## Calculated mean nearest-neighbour distance and density of states near the Fermi level of crystals that contain tungsten

Below are 11 crystals that contain tungsten with their mean nearest-neighbour distance and density of states near the Fermi level. Each value was computed in SIESTA at the LDA level. Calculations like these do not tell whether a crystal can actually be made. Several of the crystals here exist only on paper.

```
crystal,structure,mean nearest-neighbour distance (Å),DOS within 0.2 eV of the Fermi level (states/eV per atom)
IrW,Pmma,2.6989,0.59
TiTaW5Mo,R3m,2.6939,0.53
NbWSi2Ge2,C2/m,2.6484,0.25
TaWTeSe3,P3m1,2.5896,0.63
WSnSe4,P2/m,2.5615,0.38
Co5RuW2,Amm2,2.4748,0.86
Co3Ni3W2,Amm2,2.4583,0.76
Ru3W3P2,Pm,2.4243,0.70
RuWN,R3m,2.1279,0.46
WGeO4,P4/mmm,2.0824,0.50
V3W2C5,I-4m2,1.9537,0.64
```

Top of the range in mean nearest-neighbour distance: IrW, 2.6989 Å. Bottom: V3W2C5, 1.9537 Å. Sorting by density of states near the Fermi level does not sort the mean nearest-neighbour distance in any clear way. TaWTeSe3 and V3W2C5 nearly match in density of states near the Fermi level (0.63 states/eV per atom, 0.64 states/eV per atom). In mean nearest-neighbour distance they are well apart (2.5896 Å, 1.9537 Å).